**Band gaps of crystals that contain bromine**

Using VASP with HSE06, the band gaps were calculated for 13 crystals that contain bromine. The table shows the results. Before these calculations, the structures had been relaxed with another method, PBEsol. Mean atomic masses come straight from the formula, not from the calculations.

| crystal | structure | band gap (eV) | mean atomic mass (u) |
|---|---|---|---|
| CsSrBrCl2 | P4mm | 6.0 | 74 |
| Na2BrCl | P4/mmm | 5.9 | 40 |
| CsBr | rock salt | 5.6 | 106 |
| PbBr2 | Pnma | 4.1 | 122 |
| LiCuBrCl | P3m1 | 3.2 | 46 |
| Cs2AlInBr2Cl4 | I4/mmm | 3.0 | 71 |
| TlBr | rock salt | 2.7 | 142 |
| K2PdBr4 | P4/mmm | 2.6 | 72 |
| Rb4ZrPtBr12 | P-3m1 | 2.5 | 88 |
| CsCdI2Br | Pmmm | 2.4 | 116 |
| PdPtBr4 | Pc | 2.2 | 104 |
| Mg4GeBr4 | P-43m | 1.3 | 54 |
| Na3SbAs2Br2 | Fmm2 | 0.0 | 63 |

Sorting by band gap does not bring the mean atomic mass into any recognisable order for this set. For the 4 crystals that contain chlorine, the band gap averages 4.5 eV. The other crystals average 2.6 eV.